The table below lists the Debye temperature, shear modulus, longitudinal speed of sound and density of 6 crystals that contain gallium, all calculated with PBEsol in CP2K.

| crystal | structure | elastic Debye temperature (K) | shear modulus (GPa) | longitudinal speed of sound (km/s) | density (g/cm³) |
|---|---|---|---|---|---|
| YGaN2 | P-4m2 | 340 | 32.41 | 5.8 | 5.300 |
| SrGa2 | P6/mmm | 291 | 33.45 | 4.3 | 4.991 |
| AlGa4As5 | I-4 | 339 | 41.65 | 5.0 | 4.848 |
| TiGaNi2 | Heusler | 395 | 58.83 | 5.8 | 7.939 |
| Al2GaInO6 | P-3m1 | 634 | 92.49 | 7.8 | 5.336 |
| GaInN2 | P4/mmm | 561 | 112.94 | 6.6 | 7.742 |

There is a general tendency for the density to be higher where the Debye temperature is higher. Al2GaInO6 and TiGaNi2 run against this tendency. Although the Debye temperature of Al2GaInO6 is higher, 634 K as against 395 K, its density (5.336 g/cm³) is lower than that of TiGaNi2 (7.939 g/cm³). Of all the crystals listed, TiGaNi2 has the highest density (7.939 g/cm³) and AlGa4As5 the lowest (4.848 g/cm³).